This table collects 8 crystals that contain oxygen together with their net spin moments per atom. The values come from calculations with LAK, run in VASP. Before these calculations, the crystal structures had been relaxed with a different method, PBE. Unlike the other columns, the mean atomic mass is not calculated from the crystal structure but from the formula alone.

```
crystal     structure  mean atomic mass (u)  net moment per atom (μB)
BiFeO3            R3c                 62.56                      0.00
FePbCO2        P4/mmm                 61.41                      0.38
BaSrMgReO6      F-43m                 53.15                      0.10
TiTaO4          P-4m2                 48.80                      0.17
TiInO3            R3c                 42.14                      0.17
CdFe2O4        spinel                 41.16                      1.43
ZrTi2MoO8        C222                 34.24                      0.17
VFeO4            Cmmm                 28.46                      0.00
```

If you compare the net spin moment per atom with the mean atomic mass, no clear pattern shows up in this table.